Using ABINIT and PBE, the density and mean nearest-neighbour distance were calculated for 14 crystals of three elements, as listed in the table below. The column for the mean atomic mass is taken from the formula rather than from the calculations.

| crystal | structure | density (g/cm³) | mean nearest-neighbour distance (Å) | mean atomic mass (u) |
|---|---|---|---|---|
| NaLiS2 | P6_3/mmc | 1.948 | 2.4523 | 24 |
| K2SiF6 | Fm-3m | 2.583 | 1.9881 | 24 |
| HfTi2O6 | C222 | 3.166 | 1.8322 | 41 |
| ZnBeS2 | I-42d | 3.364 | 2.1819 | 35 |
| ZrSnS4 | Imma | 3.823 | 2.5756 | 56 |
| TiSiO4 | Cmmm | 4.155 | 1.8381 | 23 |
| Al3GaO6 | R32 | 4.530 | 1.8812 | 25 |
| Rb2HgF4 | I4/mmm | 4.833 | 2.4261 | 64 |
| In2SbAs | R3m | 5.358 | 2.7305 | 107 |
| In2PN | P3m1 | 5.416 | 2.2984 | 69 |
| AlIn5N6 | P31m | 6.302 | 2.0642 | 57 |
| NiRuSi | half-Heusler | 7.426 | 2.3894 | 63 |
| RuBiO3 | cubic perovskite | 9.426 | 2.1552 | 72 |
| HfTaC2 | P4/mmm | 13.469 | 2.2728 | 96 |

The density mostly rises along with the mean atomic mass. HfTi2O6 does not fit this tendency. Its mean atomic mass is higher than that of TiSiO4 (41 u against 23 u), yet its density is lower (3.166 g/cm³ against 4.155 g/cm³).

Although the atoms in HfTi2O6 weigh more on average than those in TiSiO4, HfTi2O6 has the lower density. Each atom in HfTi2O6 occupies 21.57 Å³, compared with 9.32 Å³ in TiSiO4, and because density is mean atomic mass divided by volume per atom, the larger volume decides the matter. The same break in the trend shows up for In2SbAs and NiRuSi. Although In2SbAs has the higher mean atomic mass of the two (107 u versus 63 u), its density (5.358 g/cm³) is lower than that of NiRuSi (7.426 g/cm³). In2SbAs is the less dense of the two even though its atoms are heavier. The reason is that they take up more room: 33.03 Å³ per atom against 14.00 Å³ for NiRuSi. Since density is mean atomic mass over volume per atom, the extra volume more than offsets the extra mass. The highest density belongs to HfTaC2, and the lowest to NaLiS2.

Measured volumes are usually a bit smaller than those from PBE, so densities from PBE are usually a bit too low.